**Point defects in crystals that contain tungsten, computed density of states near the Fermi level and change in volume per atom**

Calculations with PBEsol in VASP 6.6.1 were carried out for 13 point defects in crystals that contain tungsten. The table gives the resulting density of states near the Fermi level and change in volume per atom.

```
crystal    crystal structure                      defect  DOS within 0.4 eV of the Fermi level (states/eV per atom)  change in volume (%)
WMoSi4                P2_1/m                    6.25% Bi                                                        0.2                  4.20
Ir3W                P6_3/mmc                    16.7% Ta                                                        0.5                  0.36
W4MoN5                 P-6m2   O-doped, cell of 40 atoms                                                        0.5                  0.80
Al4NiCuW2             P4/mmm                    12.5% Nb                                                        0.8                  0.71
WB2                 P6_3/mmc                     4.17% N                                                        0.4                  0.42
W4Si5Ge3                Amm2                      25% Mo                                                        0.2                 -0.12
TaWSi4                  C2/m                      25% Nb                                                        0.2                  0.97
RuWO5                   Amm2                       20% N                                                        0.4                  0.43
TaW3Si8               P4/mmm  Mo-doped, cell of 24 atoms                                                        0.2                 -0.05
WMo                     Pmmm                      25% Zr                                                        0.5                  3.37
WMoAs2P2                  Cm                      25% Te                                                        0.3                  4.31
W7Mo                   P-4m2                    7.14% Zr                                                        0.5                  1.60
W2MoN3                 P-6m2  Ti-doped, cell of 24 atoms                                                        0.4                 -0.69
```

The largest change in volume per atom in the table belongs to WMoAs2P2 with 25% Te, at 4.31 %. The smallest belongs to Ti-doped W2MoN3, at -0.69 %. For these crystals, knowing the density of states near the Fermi level gives little indication of the change in volume per atom.